Calculated density and mean nearest-neighbour distance for 12 crystals of two elements. Method: MACE-MPA-0+D3(BJ). Code: MACE. Mean atomic mass is not a calculated result. It follows from the formula.

```
crystal           density (g/cm³)  mean atomic mass (u)  mean nearest-neighbour distance (Å)
PbI2 (R-3m)                 6.012                 153.7                                 3.25
Bi2Se3 (C2/c)               7.814                 131.0                                 2.79
HgCl (I4/mmm)               6.931                 118.0                                 2.47
SrTe (rock salt)            4.924                 107.6                                 3.31
Sb2O3 (Pccn)                5.743                  58.3                                 2.03
PbF4 (I4/mmm)               5.837                  56.6                                 2.07
SrCl2 (fluorite)            3.128                  52.8                                 3.01
Zn3P2 (P4_2/nmc)            4.744                  51.6                                 2.36
SnO2 (P3_221)               5.275                  50.2                                 1.96
SnF4 (I4/mmm)               4.632                  38.9                                 1.97
NaCl (P6_3/mmc)             1.806                  29.2                                 2.70
SiO2 (I-42d)                2.241                  20.0                                 1.63
```

SrTe has the largest mean nearest-neighbour distance in the table, 3.31 Å. SiO2 has the smallest, 1.63 Å. Trend: larger mean nearest-neighbour distance, higher mean atomic mass. It holds for most rows, not all. NaCl is an exception with respect to Sb2O3. Its mean nearest-neighbour distance is larger (2.70 Å against 2.03 Å), but its mean atomic mass is lower (29.2 u against 58.3 u). Another exception: SrCl2 against HgCl. The mean nearest-neighbour distance of SrCl2 is larger, 3.01 Å against 2.47 Å. Its mean atomic mass is still lower, 52.8 u against 118.0 u.